The table below lists the calculated transverse speed of sound and Young's modulus of 14 crystals of space group R-3m. All values were obtained with PBEsol in VASP.

| crystal | transverse speed of sound (km/s) | Young's modulus (GPa) |
|---|---|---|
| ScGaCu2O4 | 3.05 | 135.8 |
| CdSnS2 | 2.23 | 74.0 |
| K4ZnAs2 | 1.79 | 20.5 |
| K3Cu3Sb2 | 1.64 | 29.1 |
| LiAu3O2 | 0.92 | 27.2 |
| YTlTe2 | 1.77 | 54.1 |
| Cu3AgO2 | 1.27 | 30.7 |
| SnPb4Se3S2 | 2.03 | 79.9 |
| KGaO2 | 3.58 | 158.0 |
| ScZr2B6 | 6.58 | 525.8 |
| Zr2VB6 | 6.20 | 524.8 |
| Ta2NbB6 | 4.57 | 537.5 |
| TaMo2B6 | 4.42 | 451.4 |
| YZn | 2.12 | 62.6 |

In general, the Young's modulus is higher where the transverse speed of sound is higher, although the trend is not strict. Compare K4ZnAs2 with Cu3AgO2. The transverse speed of sound is higher for K4ZnAs2 (1.79 km/s against 1.27 km/s), but the Young's modulus of K4ZnAs2 is lower (20.5 GPa against 30.7 GPa). Of all the entries, Ta2NbB6 reaches the highest Young's modulus, 537.5 GPa, whereas K4ZnAs2 shows the lowest, 20.5 GPa.